# Summary: density of states near the Fermi level and work function of films that contain nickel

The table lists the density of states near the Fermi level and work function of 10 films that contain nickel, which I calculated with PBE in SIESTA. I used structures that had been relaxed beforehand with PBEsol.

```json
[
  {"crystal": "YNi2B2C(100)", "crystal structure": "I4/mmm", "film": "7.0 Å", "DOS within 0.2 eV of the Fermi level (states/eV per atom)": 0.5, "work function (eV)": 3.8},
  {"crystal": "Al2Ni3Sn(110)", "crystal structure": "–", "film": "12 Å, Sn at the surface", "DOS within 0.2 eV of the Fermi level (states/eV per atom)": 0.5, "work function (eV)": 4.0},
  {"crystal": "NiPdBi2(11-20)", "crystal structure": "P-3m1", "film": "8.4 Å", "DOS within 0.2 eV of the Fermi level (states/eV per atom)": 0.6, "work function (eV)": 4.2},
  {"crystal": "NiCu3(11-20)", "crystal structure": "R-3m", "film": "5.0 Å", "DOS within 0.2 eV of the Fermi level (states/eV per atom)": 0.7, "work function (eV)": 4.2},
  {"crystal": "Ni3Te2(010)", "crystal structure": "P2_1/m", "film": "3.7 Å", "DOS within 0.2 eV of the Fermi level (states/eV per atom)": 0.9, "work function (eV)": 4.5},
  {"crystal": "NiPdSi2(100)", "crystal structure": "Pmn2_1", "film": "8.5 Å", "DOS within 0.2 eV of the Fermi level (states/eV per atom)": 0.4, "work function (eV)": 4.6},
  {"crystal": "Fe2NiSi(110)", "crystal structure": "F-43m", "film": "3.9 Å", "DOS within 0.2 eV of the Fermi level (states/eV per atom)": 0.8, "work function (eV)": 4.6},
  {"crystal": "MnCoNiPt(110)", "crystal structure": "Pmm2", "film": "8.5 Å", "DOS within 0.2 eV of the Fermi level (states/eV per atom)": 1.0, "work function (eV)": 4.8},
  {"crystal": "Ni3Au2(10-11)", "crystal structure": "R-3m", "film": "9.4 Å", "DOS within 0.2 eV of the Fermi level (states/eV per atom)": 1.4, "work function (eV)": 4.9},
  {"crystal": "Co2NiPd(110)", "crystal structure": "Pmmm", "film": "4.2 Å", "DOS within 0.2 eV of the Fermi level (states/eV per atom)": 1.2, "work function (eV)": 4.9}
]
```

Crystals with a larger work function mostly have a higher density of states near the Fermi level as well. This does not hold for NiPdSi2(100) and NiPdBi2(11-20). With 4.6 eV against 4.2 eV, NiPdSi2(100) has the larger work function, yet its density of states near the Fermi level is lower: 0.4 states/eV per atom against 0.6 states/eV per atom.